**Crystals that contain aluminium: minimum direct gaps**

Calculations with PBE0 in PySCF 2.15.1 gave the minimum direct gaps listed here. The table holds 8 crystals that contain aluminium. These calculations start from structures relaxed with LDA. The mean atomic mass does not depend on the method. It follows from the formula.

| crystal | minimum direct gap (eV) | mean atomic mass (u) |
|---|---|---|
| AlIn3As4 (Cm) | 1.62 | 83.9 |
| AlIn2Sb3 (P3m1) | 1.76 | 103.7 |
| Al2BiSb (P-4m2) | 2.09 | 96.2 |
| Al4AsP3 (Amm2) | 2.80 | 34.5 |
| Al2AsP (Pmn2_1) | 2.81 | 40.0 |
| AlSb (zinc blende) | 3.17 | 74.4 |
| AlAs (wurtzite) | 3.29 | 51.0 |
| Al3BN4 (P3m1) | 6.75 | 18.5 |

Mean atomic mass and minimum direct gap tend to move in opposite directions. Where the mean atomic mass is higher, the minimum direct gap is usually smaller. The tendency does not hold for AlSb and Al4AsP3. The mean atomic mass is 74.4 u for AlSb and 34.5 u for Al4AsP3. The minimum direct gap is 3.17 eV for AlSb and 2.80 eV for Al4AsP3, so larger for AlSb. Al3BN4 has the largest minimum direct gap, at 6.75 eV. AlIn3As4 has the smallest, at 1.62 eV.